### Computed band gaps for crystals of space group R-3

Values for band gaps of 7 crystals of space group R-3 come from HSEsol calculations run in the unnamed code. The structures were relaxed with PBE beforehand. The mean atomic mass column is taken from the formula, not calculated.

```
crystal,mean atomic mass (u),band gap (eV)
Gd2AlGaO6,50.72,6.27
CaSnB2O6,27.64,5.36
MgGeO3,28.99,5.35
MgSnB2O6,26.06,5.30
SrSnB2O6,32.39,5.26
Li2NbSbO6,32.45,4.15
MnPtF6,45.50,2.12
```

I see no consistent link between the mean atomic mass and the band gap in these data.